The table below collects the calculated maximum zone-centre phonon frequency without LO shift, density and volume per atom of 20 crystals that contain titanium, obtained with PET-OMat-S in UPET 0.3.1. Only the mean atomic mass was not calculated, since it follows directly from the formula.

```
crystal,structure,"max. phonon at Γ, no LO shift (cm⁻¹)",mean atomic mass (u),density (g/cm³),volume per atom (Å³)
TiTaAl10,P312,347.3,41.55,4.24,16.27
Ti2AlSn,P6_3/mmc,322.7,60.36,5.36,18.69
Ti4WCN4,P3m1,650.4,44.33,7.30,10.09
Ti4Nb4Si5Ge3,Pm,388.4,57.59,5.97,16.01
Ti2Al2Cu,R3m,310.4,42.65,4.45,15.91
Ti3Co8W,R3m,374.2,66.58,9.11,12.14
Ti3V5C4,P3m1,676.7,37.20,5.32,11.61
TiAl3Ru2,Pmmm,380.8,55.16,6.34,14.46
Ti2SiC,Pmmn,639.3,33.96,4.25,13.27
HfTiRu3,P4mm,242.3,105.91,11.18,15.73
La3YTi4O12,Im-3m,656.5,44.45,6.02,12.26
HfTiGe2,R-3m,271.2,92.90,8.21,18.79
Ti2AlCo4Ag,Cmmm,346.5,58.29,7.48,12.93
TiO2,I4_1/amd,605.0,26.62,3.77,11.72
HfTi2MoO8,Cmm2,771.6,41.51,5.98,11.53
TiTa2CN2,P-6m2,650.7,74.97,11.53,10.80
Ti3NbN4,Pm-3m,553.0,36.57,6.05,10.03
HfTiNi2Sn2,Pmn2_1,259.5,96.86,8.80,18.27
Ti2Nb4C3,P-3m1,614.5,55.93,6.65,13.97
Ti5C2N3,P-6m2,664.5,30.54,4.97,10.20
```

Across the table, the maximum zone-centre phonon frequency without LO shift is highest for HfTi2MoO8 (771.6 cm⁻¹) and lowest for HfTiRu3 (242.3 cm⁻¹). Where the volume per atom is larger, the maximum zone-centre phonon frequency without LO shift is usually lower. One exception is La3YTi4O12: its volume per atom is larger than that of Ti3NbN4 (12.26 Å³ against 10.03 Å³), yet its maximum zone-centre phonon frequency without LO shift, 656.5 cm⁻¹, is higher than that of Ti3NbN4, 553.0 cm⁻¹. Similar in volume per atom (12.14 Å³ and 12.26 Å³), the crystals Ti3Co8W and La3YTi4O12 nonetheless differ markedly in maximum zone-centre phonon frequency without LO shift, at 374.2 cm⁻¹ and 656.5 cm⁻¹.